Table of Drude plasma energy, product of resistivity and mean free path and Young's modulus: crystals of the CsCl type

Listed here are the Drude plasma energy, product of resistivity and mean free path and Young's modulus of 10 crystals of the CsCl type, as obtained from AM05 calculations run in VASP. The mean atomic mass column needs no calculation, since it follows from the formula alone.

| crystal | mean atomic mass (u) | Drude plasma energy (eV) | resistivity × mean free path (×10⁻¹⁶ Ω m²) | Young's modulus (GPa) |
|---|---|---|---|---|
| NbMo | 94 | 8.5 | 6.2 | 239 |
| ZrRu | 96 | 5.0 | 15.7 | 228 |
| ScRu | 73 | 7.5 | 6.2 | 153 |
| ZrOs | 141 | 5.2 | 16.8 | 279 |
| TiRu | 74 | 5.0 | 14.4 | 305 |
| OsSi | 109 | 6.1 | 16.1 | 394 |
| AlNi | 43 | 7.3 | 7.2 | 213 |
| AlIr | 110 | 4.3 | 23.4 | 274 |
| HfOs | 184 | 4.5 | 22.2 | 326 |
| TiOs | 119 | 4.7 | 18.2 | 368 |

The highest Young's modulus in the table belongs to OsSi, at 394 GPa. The lowest belongs to ScRu, at 153 GPa. If one sorts the crystals by mean atomic mass, the Young's modulus mostly increases along with it: a higher mean atomic mass tends to come with a higher Young's modulus. One exception is ZrOs. Its mean atomic mass is higher than that of OsSi (141 u against 109 u), and still its Young's modulus, at 279 GPa, is lower than that of OsSi, at 394 GPa. Likewise, ZrRu does not follow the tendency when set beside TiRu. Although ZrRu has a higher mean atomic mass than TiRu (96 u and 74 u), its Young's modulus is lower, at 228 GPa against 305 GPa for TiRu. If we separate the 4 crystals that contain osmium from the rest, their mean Young's modulus is 342 GPa, against 235 GPa for the rest. Two crystals of nearly equal mean atomic mass, OsSi at 109 u and AlIr at 110 u, have a clearly different Young's modulus, namely 394 GPa and 274 GPa.